## Shear modulus and lattice parameter a of crystals with the zinc-blende structure

Calculations with PW91 in SIESTA 5.4.2 give the shear modulus and lattice parameter a for the 14 crystals with the zinc-blende structure in the table below. The mean atomic mass is not a result of the calculations. It follows directly from the formula of each crystal.

| crystal | mean atomic mass (u) | shear modulus (GPa) | a (Å) |
|---|---|---|---|
| HgTe | 164.09 | 11.94 | 6.6394 |
| MgTe | 75.95 | 13.00 | 6.5345 |
| CdTe | 120.00 | 13.18 | 6.6184 |
| CdSe | 95.69 | 14.64 | 6.1616 |
| CdS | 72.23 | 17.05 | 5.8958 |
| CdO | 64.20 | 19.95 | 5.1430 |
| InAs | 94.87 | 24.90 | 6.2012 |
| GeSn | 95.67 | 28.65 | 6.2493 |
| ZnO | 40.69 | 29.99 | 4.6157 |
| InP | 72.90 | 30.97 | 5.9842 |
| SiSn | 73.40 | 38.46 | 6.0981 |
| MgO | 20.15 | 42.49 | 4.6307 |
| InN | 64.41 | 46.71 | 5.0901 |
| SiGe | 50.36 | 55.04 | 5.6448 |

The shear modulus ranges from 11.94 GPa for HgTe up to 55.04 GPa for SiGe. In most of the table, the lattice parameter a falls as the shear modulus rises, so that a higher shear modulus tends to come with a smaller lattice parameter a. One exception: SiSn has a higher shear modulus than CdO (38.46 GPa against 19.95 GPa), while its lattice parameter a is larger (6.0981 Å against 5.1430 Å). Consider the series InN 46.71 GPa, InP 30.97 GPa, InAs 24.90 GPa. Here one element is replaced by the next one down its group, and each time the shear modulus decreases. If we take the 3 crystals that contain tellurium, their shear modulus averages 12.71 GPa. For the rest of the table the average is 31.71 GPa.